# Crystals of space group C2/m: minimum optical phonon frequency and longitudinal speed of sound

Values of minimum optical phonon frequency and longitudinal speed of sound for 12 crystals of space group C2/m. They were calculated in MACE with MACE-MPA-0.

| crystal | min. optical phonon at Γ (cm⁻¹) | longitudinal speed of sound (km/s) |
|---|---|---|
| Al4SiO8 | 174.90 | 9.8 |
| Zr4Nb2N3 | 120.96 | 6.6 |
| Fe3Ni8Rh | 115.40 | 6.2 |
| AlGa2Ag3O6 | 90.59 | 5.8 |
| Ta3Nb4C7 | 89.91 | 7.7 |
| MgCd6O7 | 77.15 | 5.0 |
| ScTaO4 | 65.06 | 6.4 |
| Mg4ZnS5 | 63.31 | 6.6 |
| HfCu2Se3 | 42.55 | 3.1 |
| Na4PtRuSb4 | 42.21 | 2.8 |
| Cd2GeSn2O8 | 31.93 | 5.2 |
| In4PIO4 | -97.66 | 4.0 |

Longitudinal speed of sound ranges from 2.8 km/s for Na4PtRuSb4 to 9.8 km/s for Al4SiO8. The longitudinal speed of sound follows the minimum optical phonon frequency in most cases. A higher minimum optical phonon frequency tends to mean a higher longitudinal speed of sound. AlGa2Ag3O6 goes against this: its minimum optical phonon frequency is higher than that of Mg4ZnS5 (90.59 cm⁻¹ against 63.31 cm⁻¹), yet its longitudinal speed of sound is lower (5.8 km/s against 6.6 km/s). Negative frequencies in the table are imaginary frequencies. Where one appears, the structure is not stable in this form.